Here are ionisation energy and minimum direct gap for 9 films with (11-20) faces. None of these are measured. They were calculated with LDA in CP2K. Before these calculations, the structures had been relaxed with PBE.

\begin{tabular}{lrrrr}
\hline
crystal & crystal structure & film & ionisation energy (eV) & minimum direct gap (eV) \\
\hline
K4ZnP2(11-20) & R-3m & 14.1 Å & 3.0 & 0.4 \\
Ga5As4P(11-20) & R3m & 6.0 Å & 5.2 & 0.6 \\
Al4GaSb2As3(11-20) & R3m & 6.3 Å & 5.2 & 0.2 \\
Ga5As3P2(11-20) & R3m & 8.0 Å & 5.2 & 1.3 \\
InAlSb2(11-20) & P3m1 & 4.5 Å & 5.4 & 1.5 \\
Zn2Hg2TeSe2S(11-20) & R3m & 6.4 Å & 5.7 & 1.1 \\
MgZnO2(11-20) & R3m & 4.9 Å & 5.8 & 2.0 \\
AlP(11-20) & wurtzite & 15.5 Å & 5.8 & 1.9 \\
ScGaO3(11-20) & R-3 & 5.2 Å & 6.9 & 2.8 \\
\hline
\end{tabular}

The highest ionisation energy in the table belongs to ScGaO3(11-20). The lowest belongs to K4ZnP2(11-20). Crystals with a higher ionisation energy mostly have a larger minimum direct gap as well. Al4GaSb2As3(11-20) and K4ZnP2(11-20) are one exception. The ionisation energy of Al4GaSb2As3(11-20) is higher (5.2 eV against 3.0 eV). But its minimum direct gap is smaller (0.2 eV against 0.4 eV). Split the table in two. The 4 crystals that contain phosphorus have a mean ionisation energy of 4.8 eV. The rest have a mean of 5.8 eV.